Fermi velocity and density of states near the Fermi level for a set of crystals with the Heusler structure

We calculate the Fermi velocity and density of states near the Fermi level of 9 crystals with the Heusler structure. We use WC and run the calculations in FLEUR MaX-R8.1. The table below shows the results. We take the structures as relaxed with PBEsol. The mean atomic mass is not a calculated result. It follows from the formula alone.

| crystal | mean Fermi velocity (×10⁵ m/s) | mean atomic mass (u) | DOS within 0.2 eV of the Fermi level (states/eV per atom) |
|---|---|---|---|
| AlFe2Si | 3.261 | 42 | 0.8 |
| MnGaNi2 | 4.137 | 61 | 0.7 |
| LiNi2Sn | 5.345 | 61 | 0.6 |
| VCo2Sn | 1.521 | 72 | 1.1 |
| MnNi2Sn | 4.376 | 73 | 0.7 |
| TaMn2Al | 2.297 | 79 | 0.8 |
| HfAlCu2 | 7.652 | 83 | 0.3 |
| LiAg2Sn | 12.130 | 85 | 0.2 |
| ZrRh2Sn | 2.915 | 104 | 0.9 |

VCo2Sn has the highest density of states near the Fermi level in the table, at 1.1 states/eV per atom. LiAg2Sn has the lowest, at 0.2 states/eV per atom. As a rule, a higher density of states near the Fermi level comes with a lower Fermi velocity. The rule is a tendency, not a law. An exception is ZrRh2Sn against TaMn2Al. Its density of states near the Fermi level is higher (0.9 states/eV per atom against 0.8 states/eV per atom), yet its Fermi velocity is higher (2.915 ×10⁵ m/s against 2.297 ×10⁵ m/s).